The table covers 8 crystals that contain magnesium. Each row gives the transverse speed of sound, density and shear modulus as calculated with PBE in GPAW 26.7.0.

| crystal | transverse speed of sound (km/s) | density (g/cm³) | shear modulus (GPa) |
|---|---|---|---|
| MgAg3 (Cu3Au type) | 1.85 | 8.02 | 27 |
| MgCd2Te3 (I-4m2) | 1.64 | 4.95 | 13 |
| Mg8Si3Sn (Pm-3m) | 3.94 | 2.44 | 38 |
| MgZn2Se2S (I-4m2) | 2.39 | 4.08 | 23 |
| Mg3As2 (P-3m1) | 2.58 | 3.43 | 23 |
| YMg (CsCl type) | 2.51 | 3.43 | 22 |
| MgSe (zinc blende) | 2.26 | 3.19 | 16 |
| CaMgSi (half-Heusler) | 3.84 | 2.00 | 29 |

Mg8Si3Sn has the highest transverse speed of sound in the table at 3.94 km/s, and MgCd2Te3 the lowest transverse speed of sound at 1.64 km/s. The transverse speed of sound and the density tend to move in opposite directions in this table. Compare Mg3As2 with MgSe: at 2.58 km/s against 2.26 km/s, the transverse speed of sound of Mg3As2 is higher, while its density of 3.43 g/cm³ is higher than the 3.19 g/cm³ of MgSe.